Computed effective electron masses across crystals of 5 elements

For 11 crystals of 5 elements I computed the effective electron masses with LDA in CP2K 2026.2, and the results are collected in the table below. The mean atomic mass column comes straight from the chemical formula rather than from the calculations.

| crystal | mean atomic mass (u) | electron mass (mₑ) |
|---|---|---|
| ScAlSnPbO6 (R3) | 49.4 | 1.18 |
| MgZnSiGeP4 (I-4) | 39.3 | 0.49 |
| Mg2ZnAl2Si3N8 (Pm) | 22.8 | 0.44 |
| Y2Sc2AlInN6 (P2/m) | 41.1 | 0.34 |
| Sc2Al6Ga3InP12 (P1) | 39.5 | 0.34 |
| ScAl6Ga4InN12 (P1) | 32.0 | 0.28 |
| ScAl6Ga3In2P12 (P1) | 42.4 | 0.27 |
| ScAlGa2In2N6 (P1) | 43.8 | 0.25 |
| GaAg2BSe2S2 (C2) | 64.8 | 0.14 |
| Mg2ZnCd3Se2S4 (P3m1) | 61.5 | 0.13 |
| Al3Ga2InSb4P2 (C2) | 73.7 | 0.07 |

As a rough rule in this table, the effective electron mass is smaller for crystals whose mean atomic mass is higher, although not every pair follows it. The trend breaks for ScAlSnPbO6 relative to ScAl6Ga4InN12, where a higher mean atomic mass (49.4 u rather than 32.0 u) comes with an effective electron mass that is larger, namely 1.18 mₑ rather than 0.28 mₑ. For the 6 crystals that contain gallium, the mean effective electron mass is 0.23 mₑ. The rest of the table averages 0.52 mₑ.